# Crystals of four elements: density and volume per atom

The table below lists the density and volume per atom of 14 crystals of four elements, calculated with r2SCAN+rVV10 in VASP 6.6.1. Mean atomic masses are listed for reference. They follow from the formulas rather than from the calculations.

| crystal | structure | density (g/cm³) | volume per atom (Å³) | mean atomic mass (u) |
|---|---|---|---|---|
| CdHgSeS | P3m1 | 6.48 | 27.16 | 106.01 |
| HfTiNbN3 | P3m1 | 9.37 | 10.67 | 60.21 |
| Al4Ga2Sb3N3 | P3m1 | 5.16 | 17.55 | 54.56 |
| TiPtSe2S2 | P-3m1 | 6.18 | 20.83 | 77.50 |
| GeBi2Sb2I2 | R-3m | 7.03 | 33.35 | 141.13 |
| Ba2NbFeO6 | P4/mmm | 6.48 | 13.31 | 51.94 |
| TaPt2MoSe8 | P-6m2 | 8.32 | 21.59 | 108.24 |
| LaPbPI2 | P-6m2 | 4.56 | 45.95 | 126.18 |
| TiNbTeSe3 | P3m1 | 5.99 | 23.33 | 84.21 |
| ZrTiN2Cl2 | Pmm2 | 3.64 | 18.08 | 39.67 |
| ZnHgTeSe | R3m | 6.87 | 28.56 | 118.14 |
| NbSbN2Cl2 | R3m | 4.94 | 17.58 | 52.26 |
| AlBSbAs | Pmm2 | 4.70 | 20.70 | 58.62 |
| InCuAgPd | F-43m | 10.27 | 15.87 | 98.16 |

- The largest volume per atom in the set belongs to LaPbPI2 (45.95 Å³), and the smallest belongs to HfTiNbN3 (10.67 Å³).
- There is a broad tendency for the mean atomic mass to follow the volume per atom, so that a larger volume per atom mostly comes with a higher mean atomic mass.
- Not every pair follows it, however. For ZrTiN2Cl2 the volume per atom is 18.08 Å³ and for HfTiNbN3 it is 10.67 Å³, so ZrTiN2Cl2 has the larger volume per atom, but its mean atomic mass of 39.67 u is lower than the 60.21 u found for HfTiNbN3.
- A similar exception holds for AlBSbAs compared with InCuAgPd: with 20.70 Å³ against 15.87 Å³, AlBSbAs has the larger volume per atom, but its mean atomic mass is lower, at 58.62 u as opposed to 98.16 u for InCuAgPd.